**Computed band gap and effective electron mass for crystals of space group Pm-3m**

Here we summarize GLLB-SC calculations in GPAW of the band gap and effective electron mass for 11 crystals of space group Pm-3m. We took the structures as relaxed with PBEsol and did not relax them again.

\begin{tabular}{lrr}
\hline
crystal & band gap (eV) & electron mass (mₑ) \\
\hline
Sr3PbSe4 & 2.20 & 0.187 \\
Ba3SrF8 & 12.06 & 0.714 \\
Ca3BiN & 1.56 & 0.228 \\
Ca3AsN & 2.25 & 0.330 \\
Mg3CdO4 & 2.97 & 0.316 \\
Ca3SbN & 1.64 & 0.247 \\
Ca3PN & 2.43 & 0.365 \\
Cd3PbF8 & 4.80 & 2.152 \\
Sr3CaS4 & 4.78 & 0.444 \\
Sr4TeS3 & 4.23 & 0.416 \\
Ba4TeS3 & 3.62 & 0.427 \\
\hline
\end{tabular}

In this table, Cd3PbF8 has the largest effective electron mass, at 2.152 mₑ, and Sr3PbSe4 the smallest, at 0.187 mₑ. The band gap and the effective electron mass tend to move in the same direction here, so crystals with a larger band gap generally have a larger effective electron mass. Compare Sr3PbSe4 and Ca3BiN. The band gap is larger for Sr3PbSe4 (2.20 eV against 1.56 eV), but the effective electron mass of Sr3PbSe4 is smaller (0.187 mₑ against 0.228 mₑ), contrary to the trend. Along Ca3PN 0.365 mₑ, Ca3AsN 0.330 mₑ, Ca3SbN 0.247 mₑ, Ca3BiN 0.228 mₑ, where one element moves down its group and the rest stays the same, the effective electron mass goes down at every step. The crystals Cd3PbF8 and Sr3CaS4 have nearly the same band gap, 4.80 eV and 4.78 eV, but clearly different values of effective electron mass, 2.152 mₑ and 0.444 mₑ.